### Table of electron affinity, band gap and ionisation energy for films with (100) faces

This table contains calculated values of electron affinity, band gap and ionisation energy for 11 films with (100) faces. The calculations used LDA and were carried out in SIESTA 5.4.2. The geometries are those obtained from an earlier relaxation with PBE.

| crystal | crystal structure | film | electron affinity (eV) | band gap (eV) | ionisation energy (eV) |
|---|---|---|---|---|---|
| Mg3ZnO4(100) | I4/mmm | 6.4 Å | 2.623 | 2.5 | 5.09 |
| HfO2(100) | Pca2_1 | 13.2 Å | 3.290 | 4.0 | 7.25 |
| Zn5TeSe4(100) | I-4m2 | 4.1 Å | 3.338 | 2.2 | 5.58 |
| ZrO2(100) | Pca2_1 | 10.6 Å | 3.701 | 3.6 | 7.28 |
| Li3PS4(100) | I-42m | 14.0 Å | 3.755 | 1.9 | 5.67 |
| In5Sb2As3(100) | Imm2 | 9.0 Å | 4.170 | 0.7 | 4.90 |
| GaAlAs2(100) | P-4m2 | 18.3 Å | 4.252 | 0.9 | 5.18 |
| Si3Ge2C(100) | Imm2 | 3.6 Å | 4.303 | 0.8 | 5.12 |
| SiGe2Sn(100) | C2/m | 6.8 Å, H-capped | 4.341 | 0.2 | 4.50 |
| GaIn2N3(100) | Cmc2_1 | 10.4 Å | 4.883 | 0.5 | 5.42 |
| SnO2(100) | P4_2/nmc | 14.4 Å | 6.752 | 0.2 | 6.97 |

Crystals with a larger electron affinity mostly have a smaller band gap. Compare HfO2(100) (electron affinity 3.290 eV, band gap 4.0 eV) with Mg3ZnO4(100) (electron affinity 2.623 eV, band gap 2.5 eV). Here the crystal with the larger electron affinity has the larger band gap. ZrO2(100) and Li3PS4(100) have nearly the same electron affinity (3.701 eV and 3.755 eV) but clearly different band gaps (3.6 eV and 1.9 eV).